The table lists the effective hole mass and band gap of 20 crystals that contain niobium, all calculated with LDA in SIESTA. Before these calculations, the crystal structures had been relaxed with PBEsol.

```
crystal         structure  hole mass (mₑ)  band gap (eV)
Sr2NbBiO6            I4/m             0.4            2.1
LiNbO2           P6_3/mmc             0.6            1.6
LiNbS3                R-3             0.8            0.9
Sr2NbGaO6          P4/mmm             1.3            0.7
BaSr2Zr2Nb2O12        R3m             1.3            2.0
Ba3Zr2Nb2O12         R-3m             1.3            2.0
Ba2NbAlO6          P4/mmm             1.4            0.3
TaNbAl2O8            Pnc2             1.4            2.8
LiNbO3               C2/m             1.5            3.6
NbVAg2O6            Fm-3m             1.5            0.3
CsNbWO6              Imma             1.5            2.7
NaLiNb2O6             R3m             1.6            2.4
TaNbBi2O8              Pm             1.6            2.1
Li2TaNbO6             R-3             1.7            2.7
YNbO4                P2/c             1.7            3.3
Y2TaNbO8               P1             1.8            2.6
Y2TaNbO8               C2             1.8            3.5
Sc2TaNbO8            Pnc2             1.9            2.8
NbAlO4               Pnc2             2.0            3.0
Y2TaNbO8             Pnc2             2.8            2.9
```

A larger effective hole mass usually goes with a larger band gap, although the trend is not strict. One exception involves NbVAg2O6 and Sr2NbBiO6. Although NbVAg2O6 has the larger effective hole mass, with 1.5 mₑ against 0.4 mₑ, its band gap of 0.3 eV is smaller than that of Sr2NbBiO6, 2.1 eV.